## Crystals that contain germanium: band gaps

The band gaps in the following table were computed in GPAW with revPBE, for 11 crystals that contain germanium. Before these calculations, the structures had been relaxed with PBEsol. I added the mean atomic mass for comparison. It comes from the formula, not from the calculations.

| crystal | mean atomic mass (u) | band gap (eV) |
|---|---|---|
| La2MgGeO6 (P4/mmm) | 47.07 | 3.091 |
| Ge3N4 (I-43d) | 39.13 | 1.913 |
| ZrGePb2N4 (Cm) | 79.29 | 1.772 |
| GeO2 (rutile) | 34.88 | 1.399 |
| Si2GeSn3N8 (Pm) | 42.64 | 1.285 |
| Ge2SnN4 (P2_1/m) | 45.71 | 1.231 |
| Si4GeSn (Imm2) | 50.61 | 0.336 |
| Ge3Sn3P5N3 (P-6) | 55.07 | 0.000 |
| Ge2SnAs (Pmm2) | 84.72 | 0.000 |
| GeSnPbC (Pmm2) | 102.64 | 0.000 |
| Pt2Ge (P6_3/mmc) | 154.26 | 0.000 |

As a rule, a larger band gap goes with a lower mean atomic mass in this table, with some exceptions. La2MgGeO6 and GeO2 go against this. The band gap of La2MgGeO6 is larger (3.091 eV against 1.399 eV), but its mean atomic mass is higher than that of GeO2 (47.07 u against 34.88 u). The 6 crystals that contain tin have a mean band gap of 0.475 eV, the others one of 1.635 eV.